Band gap and density of crystals that contain aluminium

This entry collects band gap and density of 15 crystals that contain aluminium. We calculated everything with revPBE, using ABINIT.

| crystal | structure | band gap (eV) | density (g/cm³) |
|---|---|---|---|
| BeAl | R-3m | 0.00 | 2.29 |
| AlRh | CsCl type | 0.00 | 7.87 |
| AlGaAu | half-Heusler | 0.00 | 8.42 |
| Al2PN | R3m | 0.00 | 2.67 |
| AlIr | CsCl type | 0.00 | 13.14 |
| BeAl | CsCl type | 0.00 | 2.40 |
| BeAl | WC type | 0.00 | 2.30 |
| ScAlN2 | P4/mmm | 0.82 | 4.05 |
| AlAs | zinc blende | 1.57 | 3.55 |
| AlBN2 | P-4m2 | 3.13 | 3.32 |
| GaAl3N4 | P-43m | 3.19 | 3.86 |
| ScAl3N4 | P-43m | 3.27 | 3.20 |
| AlN | zinc blende | 3.35 | 3.18 |
| Al3BN4 | P-43m | 3.41 | 3.26 |
| AlB3N4 | P-43m | 3.70 | 3.38 |

Band gap and density look unrelated in this set, at least as far as we can tell from the table. Of all crystals in the table, AlIr has the highest density (13.14 g/cm³) and BeAl (R-3m) the lowest density (2.29 g/cm³).